The table below lists maximum shift of a host atom and defect formation energy for 8 silicon interstitials, all calculated with PBEsol in GPAW.

| crystal | crystal structure | defect | max. shift of a host atom (Å) | defect formation energy (eV) |
|---|---|---|---|---|
| HfSiS | P4/nmm | Si interstitial, −1% biaxial strain in the (001) plane, cell of 25 atoms | 0.33 | 5.510 |
| Co3NiSi8 | Pmmm | Si interstitial, cell of 25 atoms | 0.29 | 2.999 |
| Si3Ge5 | Pmm2 | Si interstitial, cell of 33 atoms | 0.07 | 3.409 |
| LaYSi | I4/mmm | Si interstitial, cell of 31 atoms | 1.71 | −0.197 |
| Si3Ge4Sn | P-43m | Si interstitial, cell of 33 atoms | 0.15 | 3.261 |
| SiGe2Sn | P-4m2 | Si interstitial, cell of 33 atoms | 0.19 | 2.798 |
| Si3Ge2C | P3m1 | Si interstitial, cell of 25 atoms | 1.50 | 0.458 |
| Si14GePb | P-42m | Si interstitial, cell of 33 atoms | 2.25 | 2.254 |

There is a general tendency for a higher defect formation energy to come with a smaller maximum shift of a host atom. Not every pair follows it. For the Si interstitial in HfSiS the defect formation energy is 5.510 eV and for the Si interstitial in Si3Ge4Sn it is 3.261 eV, but the maximum shift of a host atom of the Si interstitial in HfSiS (0.33 Å) is larger than that of the Si interstitial in Si3Ge4Sn (0.15 Å). Of all crystals in the table, the Si interstitial in Si14GePb has the largest maximum shift of a host atom (2.25 Å) and the Si interstitial in Si3Ge5 the smallest maximum shift of a host atom (0.07 Å). All defects here are neutral. Their energies refer to atoms exchanged with the pure elements.